Calculations with MACE-MPA-0+D3(BJ) in MACE gave the distance to the site's neighbours, change in volume per atom and substitution energy of the 6 zinc-doped crystals in this table.

| crystal | crystal structure | defect | mean distance to neighbours (Å) | change in volume (%) | substitution energy (eV) |
|---|---|---|---|---|---|
| Ga4Te3S | Cm | Zn-doped, cell of 32 atoms | 2.59 | 0.27 | 0.416 |
| Al4TeSeS2 | P3m1 | Zn-doped, cell of 32 atoms | 2.43 | −0.46 | 0.611 |
| AlBP2 | P3m1 | Zn-doped, cell of 36 atoms | 2.26 | −0.20 | 0.704 |
| NaLi4F5 | I4/mmm | Zn-doped, cell of 50 atoms | 2.07 | 0.35 | 2.457 |
| TaAlO4 | I4_1md | Zn-doped, cell of 36 atoms | 2.08 | 2.22 | 5.206 |
| AlAgO2 | Pna2_1 | Zn-doped, cell of 32 atoms | 1.95 | 0.75 | 5.207 |

Where the substitution energy is higher, the distance to the site's neighbours tends to be smaller. The tendency does not hold for Zn-doped TaAlO4 against Zn-doped NaLi4F5. With a substitution energy of 5.206 eV against 2.457 eV, Zn-doped TaAlO4 still has a distance to the site's neighbours of 2.08 Å, which is larger than the 2.07 Å of Zn-doped NaLi4F5. Zn-doped AlAgO2 has the highest substitution energy in the table, 5.207 eV. Zn-doped Ga4Te3S has the lowest substitution energy, 0.416 eV.